Point defects in crystals that contain titanium: calculated change in volume per atom, maximum atomic spin moment and distance to the site's neighbours

For 9 point defects in crystals that contain titanium, the change in volume per atom, maximum atomic spin moment and distance to the site's neighbours listed in the table are results of calculations carried out with Quantum ESPRESSO at the PBE level.

<table>
<tr><th>crystal</th><th>crystal structure</th><th>defect</th><th>change in volume (%)</th><th>max. spin moment of an atom (μB)</th><th>mean distance to neighbours (Å)</th></tr>
<tr><td>Ti3NiO6</td><td>R3</td><td>Mg-doped, cell of 40 atoms</td><td>−0.018</td><td>1.10</td><td>2.111</td></tr>
<tr><td>TiVO4</td><td>Cmmm</td><td>Nb-doped, cell of 24 atoms</td><td>1.877</td><td>0.93</td><td>1.996</td></tr>
<tr><td>HfTiGe2O8</td><td>Cmmm</td><td>V-doped, cell of 24 atoms</td><td>0.402</td><td>0.77</td><td>1.956</td></tr>
<tr><td>Ba2TiPbO6</td><td>Fm-3m</td><td>16.7% N</td><td>2.105</td><td>0.63</td><td>2.115</td></tr>
<tr><td>Sr3Ti2O7</td><td>I4/mmm</td><td>3.57% N</td><td>0.419</td><td>0.54</td><td>2.019</td></tr>
<tr><td>SrTi2PbO6</td><td>Pmm2</td><td>8.33% N</td><td>1.110</td><td>0.53</td><td>1.974</td></tr>
<tr><td>MgTiB2O6</td><td>R-3</td><td>In-doped, cell of 40 atoms</td><td>2.367</td><td>0.22</td><td>2.196</td></tr>
<tr><td>TiO2</td><td>Pbcn</td><td>F-doped, cell of 24 atoms</td><td>1.267</td><td>0.22</td><td>2.135</td></tr>
<tr><td>TiZnO3</td><td>R-3</td><td>Sb-doped, cell of 40 atoms</td><td>2.177</td><td>0.10</td><td>2.119</td></tr>
</table>

Of the crystals in the table, In-doped MgTiB2O6 has the largest distance to the site's neighbours, at 2.196 Å, while V-doped HfTiGe2O8 has the smallest, at 1.956 Å. In most of these crystals a larger change in volume per atom is matched by a larger distance to the site's neighbours, although this holds as a tendency rather than a rule. One departure from the trend concerns SrTi2PbO6 with 8.33% N and Mg-doped Ti3NiO6. Although the change in volume per atom of SrTi2PbO6 with 8.33% N is larger, at 1.110 % compared with −0.018 %, its distance to the site's neighbours is smaller, 1.974 Å against 2.111 Å. Another case runs against the tendency. Although the change in volume per atom of Ba2TiPbO6 with 16.7% N (2.105 %) is larger than that of F-doped TiO2 (1.267 %), its distance to the site's neighbours, at 2.115 Å, is smaller than the 2.135 Å found for F-doped TiO2.